**Computed values of formation energy and electronic permittivity for crystals of space group Pmc2_1**

In the table I have put together the formation energy and electronic permittivity of 6 crystals of space group Pmc2_1. I calculated every value myself in VASP at the PBEsol level.

```
crystal,formation energy (eV/atom),electronic relative permittivity
MgZnSe2,-0.928,5.846
KHS,-0.751,2.291
ZnBeS2,-0.935,5.739
NaHS,-0.698,2.671
Al2AsP,-0.497,8.982
LiHS,-0.792,3.284
```

At the top of the range for formation energy is Al2AsP with -0.497 eV/atom, and at the bottom is ZnBeS2 with -0.935 eV/atom. I also checked whether the formation energy depends on the electronic permittivity, but the values in the table show no clear link.